For 9 films with (11-20) faces, the ionisation energy, minimum direct gap and electron affinity were calculated with LDA, using Quantum ESPRESSO. The results are collected in the following table. The crystal structures had been relaxed beforehand with PBEsol.

| crystal | crystal structure | film | ionisation energy (eV) | minimum direct gap (eV) | electron affinity (eV) |
|---|---|---|---|---|---|
| MgZnHgS3(11-20) | P3m1 | 7.9 Å | 6.2 | 1.7 | 4.5 |
| Cd2TeS(11-20) | – | 8 Å, Te at the surface | 5.8 | 1.7 | 4.1 |
| Al4GaP5(11-20) | R3m | 7.7 Å | 5.8 | 1.5 | 4.6 |
| CdSe(11-20) | wurtzite | 4.3 Å | 6.1 | 2.0 | 4.1 |
| Al2O3(11-20) | R-3c | 9.6 Å | 7.3 | 3.2 | 4.0 |
| BN(11-20) | wurtzite | 3.8 Å | 6.5 | 2.6 | 4.4 |
| InAuTe2(11-20) | P3m1 | 9.1 Å | 5.3 | 0.9 | 4.4 |
| ScTlSe2(11-20) | R-3m | 7.8 Å | 5.0 | 1.5 | 3.8 |
| CdHg2Te3(11-20) | P3m1 | 9.2 Å | 5.2 | 0.7 | 4.5 |

As a tendency, the ionisation energy increased along with the minimum direct gap across the table. This did not hold for ScTlSe2(11-20) and InAuTe2(11-20). The minimum direct gap of ScTlSe2(11-20) was larger (1.5 eV against 0.9 eV), while its ionisation energy was lower (5.0 eV against 5.3 eV). The 3 crystals that contain tellurium had a mean minimum direct gap of 1.1 eV, the others one of 2.1 eV. The minimum direct gap ranged from 0.7 eV for CdHg2Te3(11-20) to 3.2 eV for Al2O3(11-20).